### Calculated minimum optical phonon frequency and density of states near the Fermi level of crystals of space group P4/mmm

Listed below are the minimum optical phonon frequency and density of states near the Fermi level of 10 crystals of space group P4/mmm. All values were calculated with PBEsol in VASP.

| crystal | min. optical phonon at Γ (cm⁻¹) | DOS within 0.2 eV of the Fermi level (states/eV per atom) |
|---|---|---|
| Au4BN2Cl | −45 | 0.19 |
| TiTaCN | 216 | 0.34 |
| ZrZn2In | 106 | 0.34 |
| InNi2Cu | 126 | 0.35 |
| Al2CoRh | 174 | 0.37 |
| ZnSiBi2 | 35 | 0.49 |
| TaPt | 119 | 0.56 |
| Hf2AlCu | 87 | 0.62 |
| InPt2Ir | 101 | 0.72 |
| TiAl2Rh | 148 | 0.72 |

Of all entries, TiTaCN has the highest minimum optical phonon frequency and Au4BN2Cl the lowest minimum optical phonon frequency, with 216 cm⁻¹ and −45 cm⁻¹. No clear relation between minimum optical phonon frequency and density of states near the Fermi level appears in these data.

A negative entry corresponds to an imaginary phonon frequency, and hence to a structure that is not stable in this form.